Phosphorus-doped crystals, with calculated gap between filled and empty levels and maximum atomic spin moment

Below are 12 phosphorus-doped crystals. For each, the table gives gap between filled and empty levels and maximum atomic spin moment as calculated with LDA in SIESTA. Structures were relaxed with r2SCAN before these calculations.

| crystal | crystal structure | defect | gap between filled and empty levels (eV) | max. spin moment of an atom (μB) |
|---|---|---|---|---|
| SiCO4 | I4_1md | P-doped, cell of 24 atoms | 0.1 | 0.428 |
| K2SeS2 | Cmc2_1 | P-doped, cell of 30 atoms | 0.4 | 0.445 |
| Zn2Sn3O8 | P6_3mc | P-doped, cell of 26 atoms | 0.0 | 0.465 |
| MoO3 | P2_1/c | P-doped, cell of 32 atoms | 0.2 | 0.489 |
| In2Se3 | – | P-doped, sheet, cell of 30 atoms | 0.2 | 0.549 |
| ZnWO4 | P2/c | P-doped, cell of 24 atoms | 0.5 | 0.552 |
| Sn2SeS3 | Imm2 | P-doped, cell of 24 atoms | 0.0 | 0.552 |
| SrS | rock salt | P-doped, cell of 54 atoms | 0.0 | 0.569 |
| MgSc2GeO6 | P2_1/c | P-doped, cell of 40 atoms | 0.6 | 0.609 |
| Na2MgSe2 | Ibam | P-doped, cell of 30 atoms | 0.1 | 0.624 |
| Ba2I2O | Ibam | P-doped, cell of 50 atoms | 0.2 | 0.710 |
| CsIO3 | R3m | P-doped, cell of 45 atoms | 0.1 | 0.713 |

For maximum atomic spin moment, the top value is 0.713 μB, for P-doped CsIO3. The bottom value is 0.428 μB, for P-doped SiCO4. In this table, gap between filled and empty levels and maximum atomic spin moment show no clear relation.